Listed here are 13 crystals that contain aluminium with their band gap, density and mean nearest-neighbour distance, calculated at the RPBE level using VASP. The column of mean atomic masses is derived from the formulas alone.

| crystal | band gap (eV) | mean atomic mass (u) | density (g/cm³) | mean nearest-neighbour distance (Å) |
|---|---|---|---|---|
| CaAl9Pt2 (P6/mmm) | 0.00 | 56 | 4.8 | 2.646 |
| AlCu (P4/nmm) | 0.00 | 45 | 5.3 | 2.577 |
| Ti2TaAl5 (P4/mmm) | 0.00 | 51 | 5.2 | 2.807 |
| TiTaAl4Ni2 (Pmm2) | 0.00 | 57 | 6.3 | 2.590 |
| Al3Ir (P6_3/mmc) | 0.00 | 68 | 7.2 | 2.535 |
| Hf3Ti3Al2Au (Amm2) | 0.00 | 103 | 8.8 | 2.803 |
| AlPd (CsCl type) | 0.00 | 67 | 7.5 | 2.682 |
| Li3Al2 (R-3m) | 0.00 | 15 | 1.5 | 2.753 |
| YAlO3 (P6_3/mmc) | 3.56 | 33 | 4.4 | 1.960 |
| Al5InAs6 (P31m) | 1.31 | 58 | 3.9 | 2.512 |
| Hf3Ti3Al2Pt (Amm2) | 0.00 | 103 | 8.9 | 2.773 |
| YAl3 (P6_3/mmc) | 0.00 | 42 | 3.5 | 2.860 |
| Al2BP3 (I-4m2) | 1.01 | 26 | 2.4 | 2.231 |

Crystals with a higher density mostly have a higher mean atomic mass as well. The tendency does not hold for AlCu and Al5InAs6. The density is 5.3 g/cm³ for AlCu and 3.9 g/cm³ for Al5InAs6, so it is higher for AlCu, whereas the mean atomic mass of AlCu (45 u) is lower than that of Al5InAs6 (58 u). Density is mean atomic mass over volume per atom, so the heavier atoms of Al5InAs6 are outweighed by its volume per atom of 24.98 Å³, compared with 14.17 Å³ for AlCu. This makes Al5InAs6 the less dense crystal. At 8.9 g/cm³, the density of Hf3Ti3Al2Pt is the highest in the set. The lowest density belongs to Li3Al2, with 1.5 g/cm³.